# Basal-plane product of resistivity and mean free path, minimum optical phonon frequency, elastic constant C44 and density across crystals that contain silver

We worked through 17 crystals that contain silver in the unnamed plane-wave code, computing the basal-plane product of resistivity and mean free path, minimum optical phonon frequency, elastic constant C44 and density of each with PBEsol, and the results went into the table below.

<table>
<tr><th>crystal</th><th>structure</th><th>basal-plane product of resistivity and mean free path (×10⁻¹⁶ Ω m²)</th><th>min. optical phonon at Γ (cm⁻¹)</th><th>C44 (GPa)</th><th>density (g/cm³)</th></tr>
<tr><td>GaAg2Au</td><td>P-6m2</td><td>10.22</td><td>49.30</td><td>30</td><td>12.085</td></tr>
<tr><td>Ag2AuSn</td><td>P-3m1</td><td>8.15</td><td>42.23</td><td>29</td><td>11.756</td></tr>
<tr><td>TiTaAg2</td><td>P-6m2</td><td>10.55</td><td>61.40</td><td>42</td><td>11.003</td></tr>
<tr><td>NiCu2Ag</td><td>P4mm</td><td>8.27</td><td>116.12</td><td>95</td><td>9.829</td></tr>
<tr><td>TiCuAg2</td><td>P3m1</td><td>8.95</td><td>55.06</td><td>32</td><td>8.834</td></tr>
<tr><td>InCuAg2</td><td>I-4m2</td><td>8.39</td><td>97.76</td><td>49</td><td>9.964</td></tr>
<tr><td>AgSn3</td><td>P-6m2</td><td>8.67</td><td>23.86</td><td>10</td><td>8.078</td></tr>
<tr><td>Cu2AgIr</td><td>I-4m2</td><td>14.02</td><td>130.06</td><td>70</td><td>13.197</td></tr>
<tr><td>Ta2Ag</td><td>CdI2 type</td><td>14.95</td><td>−29.48</td><td>31</td><td>14.837</td></tr>
<tr><td>AlCuAg2</td><td>I-4m2</td><td>8.17</td><td>106.01</td><td>56</td><td>8.584</td></tr>
<tr><td>Al3NiAg2</td><td>P4/mmm</td><td>12.88</td><td>67.15</td><td>61</td><td>6.797</td></tr>
<tr><td>InCuAg2</td><td>I4/mmm</td><td>8.55</td><td>85.78</td><td>45</td><td>9.967</td></tr>
<tr><td>TiAgIr2</td><td>P4/mmm</td><td>8.97</td><td>101.31</td><td>150</td><td>15.326</td></tr>
<tr><td>TiAlAg2</td><td>P4mm</td><td>10.91</td><td>93.67</td><td>70</td><td>7.474</td></tr>
<tr><td>Cu2AgPt</td><td>I-4m2</td><td>9.63</td><td>134.50</td><td>63</td><td>13.052</td></tr>
<tr><td>Cu2AgRu</td><td>P3m1</td><td>5.76</td><td>64.48</td><td>47</td><td>10.454</td></tr>
<tr><td>InAg2Au</td><td>P-3m1</td><td>8.69</td><td>48.83</td><td>30</td><td>12.024</td></tr>
</table>

Knowing the basal-plane product of resistivity and mean free path of a crystal in this set told us little about its density. The largest basal-plane product of resistivity and mean free path in the table belonged to Ta2Ag (14.95 ×10⁻¹⁶ Ω m²), and the smallest basal-plane product of resistivity and mean free path belonged to Cu2AgRu (5.76 ×10⁻¹⁶ Ω m²). We wrote the imaginary phonon frequencies as negative numbers in the table. Wherever one showed up, it told us the structure was not stable as it stood.